Calculations with PBE in Quantum ESPRESSO 7.5 yield the distance to the site's neighbours and change in volume per atom of 7 point defects in crystals that contain nitrogen, which the table collects.

| crystal | crystal structure | defect | mean distance to neighbours (Å) | change in volume (%) |
|---|---|---|---|---|
| Al3In3P2N4 | P3m1 | 11.1% Ge | 2.50 | 1.406 |
| Zr2HfTiN4 | Cmmm | 12.5% C | 2.23 | 0.868 |
| YN | rock salt | P-doped, cell of 32 atoms | 2.62 | 3.357 |
| Ti2N | I4_1/amd | O-doped, cell of 30 atoms | 2.09 | −0.166 |
| BN | I-4m2 | C-doped, −2% biaxial strain in the (001) plane, cell of 32 atoms | 1.57 | 0.612 |
| ScN | rock salt | 6.25% C | 2.27 | 0.710 |
| ZrTa2Nb3N6 | Amm2 | 8.33% O | 2.27 | 0.381 |

Of the crystals in the table, P-doped YN has the largest change in volume per atom, 3.357 %, and O-doped Ti2N the smallest change in volume per atom, −0.166 %. A larger distance to the site's neighbours is, for the most part, accompanied by a larger change in volume per atom. Compare ZrTa2Nb3N6 with 8.33% O and Zr2HfTiN4 with 12.5% C: the first has the larger distance to the site's neighbours, 2.27 Å against 2.23 Å, but its change in volume per atom is smaller, 0.381 % against 0.868 %.